I ran r2SCAN calculations in the unnamed code for 8 point defects in crystals that contain zinc and collected their outward shift of the neighbours, defect formation energy, maximum shift of a host atom and maximum atomic spin moment in the table below.

| crystal | crystal structure | defect | mean outward shift of neighbours (Å) | defect formation energy (eV) | max. shift of a host atom (Å) | max. spin moment of an atom (μB) |
|---|---|---|---|---|---|---|
| ZnAl2Se4 | I-4 | Zn vacancy, cell of 34 atoms | −0.081 | 3.7 | 0.093 | 0.20 |
| ZnGeO3 | R-3 | Zn-on-Ge antisite, cell of 40 atoms | 0.094 | 4.3 | 0.134 | 0.23 |
| MgZnSn2O6 | R3 | Zn vacancy, cell of 39 atoms | 0.176 | 7.1 | 0.202 | 0.37 |
| MgZn2O3 | P6_3mc | Zn vacancy (site 1 of 2), cell of 47 atoms | 0.187 | 6.2 | 0.208 | 0.43 |
| ZnF2 | Pbcn | Zn vacancy, cell of 23 atoms | 0.185 | 0.8 | 0.211 | 0.14 |
| ZnCdO2 | Cm | Cd vacancy, +3% biaxial strain in the (10-10) plane, cell of 35 atoms | 0.153 | 5.1 | 0.267 | 0.40 |
| MgZnW2O8 | P2 | W vacancy (site 2 of 2), cell of 23 atoms | 0.194 | 18.0 | 0.400 | 1.19 |
| ZnAlInO4 | R3m | Al vacancy, cell of 48 atoms | 0.292 | 11.7 | 0.413 | 0.43 |

In general, a higher defect formation energy goes with a larger maximum atomic spin moment in this set, with some exceptions. One exception is the Zn vacancy in MgZnSn2O6: its defect formation energy is higher than that of the Zn vacancy in MgZn2O3 (7.1 eV against 6.2 eV), yet its maximum atomic spin moment is smaller (0.37 μB against 0.43 μB). Taking only the 3 crystals that contain magnesium, I get a mean maximum atomic spin moment of 0.66 μB, compared with 0.28 μB for all other entries. Of all entries, the W vacancy in MgZnW2O8 shows the largest maximum atomic spin moment (1.19 μB), while the Zn vacancy in ZnF2 shows the smallest maximum atomic spin moment (0.14 μB). The defect energies apply to neutral defects and to atoms exchanged with the pure elements.